Mean nearest-neighbour distance and surface energy across films with (0001) faces that contain oxygen

Below are 12 films with (0001) faces that contain oxygen. For each, mean nearest-neighbour distance and surface energy were computed with PET-OMAD-S in UPET.

```
crystal       crystal structure    film  mean nearest-neighbour distance (Å)  surface energy (J/m²)
La2O3(0001)               P-3m1   6.0 Å                                 2.45                  0.513
Y2O3(0001)                P-3m1  11.8 Å                                 2.26                  0.863
Lu2O3(0001)               P-3m1  11.4 Å                                 2.23                  0.349
In2O3(0001)                R-3c   9.8 Å                                 2.08                  1.196
GaInO3(0001)                R-3  14.1 Å                                 1.99                  1.159
SnO2(0001)               P3_121  10.4 Å                                 1.94                  0.627
ZnSnO3(0001)                R-3   4.7 Å                                 1.93                  0.448
Ga2O3(0001)                R-3c   6.7 Å                                 1.87                  1.005
AlCoO3(0001)                R-3   8.6 Å                                 1.83                  1.557
Al2O3(0001)                R-3c   6.5 Å                                 1.78                  1.690
GeO2(0001)               P3_121   5.7 Å                                 1.70                  1.710
SiO2(0001)               P3_221   9.1 Å                                 1.59                  2.343
```

- The surface energy ranges from 0.349 J/m² for Lu2O3(0001) to 2.343 J/m² for SiO2(0001).
- Mean nearest-neighbour distance and surface energy run in opposite directions, as a rule. A larger mean nearest-neighbour distance mostly comes with a lower surface energy.
- Compare Y2O3(0001) with ZnSnO3(0001). The mean nearest-neighbour distance is 2.26 Å for Y2O3(0001) and 1.93 Å for ZnSnO3(0001). The surface energy is 0.863 J/m² and 0.448 J/m². So Y2O3(0001) has the larger mean nearest-neighbour distance and yet the higher surface energy.